Degrees of spin polarisation near the Fermi level of crystals that contain nickel

We calculated the degrees of spin polarisation near the Fermi level of 12 crystals that contain nickel at the AM05 level with VASP. The values are listed in the table below. Unlike the other columns, the mean atomic mass is obtained from the formula alone and not from the calculations.

```
crystal                mean atomic mass (u)  degree of spin polarisation (%)
MnNi2Sb (Heusler)                        74                            10.76
NiPd (WC type)                           83                            81.61
NiMoSi (half-Heusler)                    61                            15.78
MnNi (CsCl type)                         57                            64.35
MnNiSb (half-Heusler)                    78                            93.15
FeNi (CsCl type)                         57                            79.10
NiCu (CsCl type)                         61                            48.16
Ni3Cu (Pmmm)                             60                            71.52
YNi5 (P6/mmm)                            64                            19.14
VNiSi (half-Heusler)                     46                            75.90
NiCu (R-3m)                              61                            24.59
Fe2Ni5Pt (P4/mmm)                        75                            60.86
```

The degree of spin polarisation near the Fermi level ranges from 10.76 % for MnNi2Sb to 93.15 % for MnNiSb. Within this set, the degree of spin polarisation near the Fermi level shows no systematic dependence on the mean atomic mass.